## Longitudinal speed of sound, mean nearest-neighbour distance, Debye temperature and maximum zone-centre phonon frequency without LO shift for crystals of space group Amm2

This table holds 10 crystals of space group Amm2. Its columns give the longitudinal speed of sound, mean nearest-neighbour distance, Debye temperature and maximum zone-centre phonon frequency without LO shift. All values came from PET-OMat-S calculations in UPET 0.3.1.

| crystal | longitudinal speed of sound (km/s) | mean nearest-neighbour distance (Å) | elastic Debye temperature (K) | max. phonon at Γ, no LO shift (cm⁻¹) |
|---|---|---|---|---|
| AlB3Sb4 | 5.1 | 2.35 | 356 | 555 |
| HfWSi4 | 5.1 | 2.57 | 350 | 399 |
| Co5Pd | 5.5 | 2.47 | 435 | 280 |
| TaNb5As6 | 5.8 | 2.64 | 421 | 268 |
| Al5CoNi3Ru | 6.5 | 2.50 | 493 | 395 |
| RhRu11 | 6.6 | 2.65 | 521 | 259 |
| HfTi3N2 | 6.8 | 2.11 | 540 | 582 |
| TaNb5P6 | 7.0 | 2.55 | 534 | 402 |
| TaNb5N6 | 8.2 | 2.24 | 717 | 650 |
| Nb2VCN2 | 8.9 | 2.17 | 794 | 631 |

Debye temperature and longitudinal speed of sound tended to rise together. A higher Debye temperature usually came with a higher longitudinal speed of sound. Co5Pd went against this. Its Debye temperature was higher than that of TaNb5As6 (435 K against 421 K). Yet its longitudinal speed of sound was lower: 5.5 km/s against 5.8 km/s. Down one group of the periodic table, the Debye temperature went down step by step: TaNb5N6 717 K, TaNb5P6 534 K, TaNb5As6 421 K. The mean Debye temperature was 684 K for the 3 crystals that contain nitrogen. It was 444 K for all other crystals. The highest Debye temperature belonged to Nb2VCN2. It came to 794 K. The lowest belonged to HfWSi4, at 350 K.